### Crystals that contain scandium compared by effective electron masses

We use CP2K to calculate, with PBE, the effective electron masses of 12 crystals that contain scandium. The table collects the results. The calculations start from crystal structures that PBEsol has already relaxed. The formula gives the mean atomic mass directly, independent of the calculations.

```
crystal             mean atomic mass (u)  electron mass (mₑ)
Sc3In2N5 (Immm)                     43.5                0.30
YSc2GaN4 (Cm)                       38.1                0.31
YScAl2N4 (R-3m)                     30.5                0.33
ScAlIn2N4 (R3m)                     44.7                0.38
ScInN2 (R-3m)                       46.9                0.42
ScNbSn2O6 (P4/mmm)                  47.1                0.43
NaScTe2 (I4/mcm)                    80.8                0.61
Lu2ScAlO6 (R3)                      51.8                0.71
MgSc2O4 (I4/mmm)                    25.5                0.83
KScTi2O6 (I-42m)                    27.6                1.26
La2YScO6 (P2_1/c)                   50.8                1.53
ScAlN2 (R3m)                        25.0                1.86
```

We find the largest effective electron mass for ScAlN2, at 1.86 mₑ, and the smallest effective electron mass for Sc3In2N5, at 0.30 mₑ. Knowing the effective electron mass of a crystal in this table tells us little about its mean atomic mass. If we take the 3 crystals that contain indium, their effective electron mass averages 0.37 mₑ. The rest average 0.87 mₑ.